# Crystals of space group R3m: band gaps

For 7 crystals of space group R3m, the band gaps given below were calculated with revPBE using GPAW. The calculations use structures relaxed earlier with PBEsol. The mean atomic mass is not a calculated result but follows from the chemical formula.

| crystal | mean atomic mass (u) | band gap (eV) |
|---|---|---|
| BaSrTi2O6 | 42 | 2.145 |
| TiCrAsC | 47 | 0.000 |
| BaSrZr2O6 | 50 | 3.383 |
| Ti3NbCo8 | 59 | 0.000 |
| Si2GeSn | 62 | 0.000 |
| BaSrHf2O6 | 68 | 3.770 |
| In2AsP | 84 | 0.177 |

In the series BaSrTi2O6 2.145 eV, BaSrZr2O6 3.383 eV, BaSrHf2O6 3.770 eV, where one element moves down a group of the periodic table, the band gap rises at each step. The table shows no clear relation between band gap and mean atomic mass. Averaged over the 3 crystals that contain oxygen, the band gap is 3.099 eV, compared with 0.044 eV for the rest.